# Crystals that contain carbon: elastic constant C12, degree of spin polarisation near the Fermi level, shear modulus and elastic constant C44

The table lists elastic constant C12, degree of spin polarisation near the Fermi level, shear modulus and elastic constant C44 for 7 crystals that contain carbon, all calculated with PBE in the unnamed plane-wave code.

```
crystal           C12 (GPa)  degree of spin polarisation (%)  shear modulus (GPa)  C44 (GPa)
Sc6Cr2CN (Fm-3m)      66.41                               15                48.24      57.30
GaFe3C (Pm-3m)       114.72                               54                95.48      67.52
LiNi3C (Pm-3m)        88.65                               23                52.44      29.54
Mn3GaC (Pm-3m)       100.13                               40               120.82      95.99
Co3HgC (Pm-3m)       139.46                               53                92.81      83.99
CaNi3C (Pm-3m)       104.55                               17                27.39      14.94
TaCrC2 (P4/mmm)      177.67                               44               181.36     144.97
```

The highest degree of spin polarisation near the Fermi level in the table belongs to GaFe3C (54 %), the lowest degree of spin polarisation near the Fermi level to Sc6Cr2CN (15 %). There is a general tendency for a higher elastic constant C12 to come with a higher degree of spin polarisation near the Fermi level. An exception is TaCrC2 against GaFe3C. Its elastic constant C12 is higher (177.67 GPa against 114.72 GPa), yet its degree of spin polarisation near the Fermi level is lower (44 % against 54 %).